This table covers 6 crystals of three elements. Their Debye temperature, bulk modulus and band gap were calculated in the unnamed plane-wave code at the PBE level.

```json
[
  {"crystal": "Nb3Cr2N5 (C2/m)", "elastic Debye temperature (K)": 632.93, "bulk modulus (GPa)": 272, "band gap (eV)": 0.00},
  {"crystal": "YSc2F9 (P-3m1)", "elastic Debye temperature (K)": 464.23, "bulk modulus (GPa)": 83, "band gap (eV)": 6.44},
  {"crystal": "FeCo2Ni (P4/mmm)", "elastic Debye temperature (K)": 487.30, "bulk modulus (GPa)": 198, "band gap (eV)": 0.00},
  {"crystal": "CdPbS2 (R-3m)", "elastic Debye temperature (K)": 218.38, "bulk modulus (GPa)": 62, "band gap (eV)": 0.93},
  {"crystal": "Sc4GaN5 (C2/m)", "elastic Debye temperature (K)": 766.48, "bulk modulus (GPa)": 197, "band gap (eV)": 0.47},
  {"crystal": "Sc4Se3O3 (R32)", "elastic Debye temperature (K)": 384.15, "bulk modulus (GPa)": 103, "band gap (eV)": 0.59}
]
```

- As the bulk modulus rises, the band gap mostly drops, though not in every case.
- YSc2F9 runs against this trend: its bulk modulus is higher than that of CdPbS2 (83 GPa against 62 GPa), yet its band gap, at 6.44 eV, is larger than the 0.93 eV of CdPbS2.
- For the 3 crystals that contain scandium, the mean band gap is 2.50 eV, compared with 0.31 eV for all other entries.